Band gap and formation energy: calculated values for crystals of space group Immm that contain germanium

The 6 crystals of space group Immm that contain germanium in this table are compared by band gap and formation energy. The calculations used PBEsol and were run in Quantum ESPRESSO. No calculation is involved in the mean atomic mass, which follows from the composition given by the formula.

| crystal | band gap (eV) | mean atomic mass (u) | formation energy (eV/atom) |
|---|---|---|---|
| Hf2GeO6 | 0.84 | 58 | −2.685 |
| HfSi2GeO8 | 2.46 | 36 | −2.604 |
| TiSi2GeO8 | 1.62 | 25 | −2.565 |
| ZrNbGe2 | 0.00 | 82 | −0.488 |
| TiGe2 | 0.00 | 64 | −0.368 |
| PtGe2Te3 | 0.00 | 121 | −0.095 |

In most of the table, where the mean atomic mass is higher, the band gap is smaller. Compare HfSi2GeO8 (mean atomic mass 36 u, band gap 2.46 eV) with TiSi2GeO8 (mean atomic mass 25 u, band gap 1.62 eV). The mean atomic mass is higher for HfSi2GeO8, but the band gap is larger, contrary to the tendency. The mean band gap is 1.64 eV for the 3 crystals that contain oxygen and 0.00 eV for all others.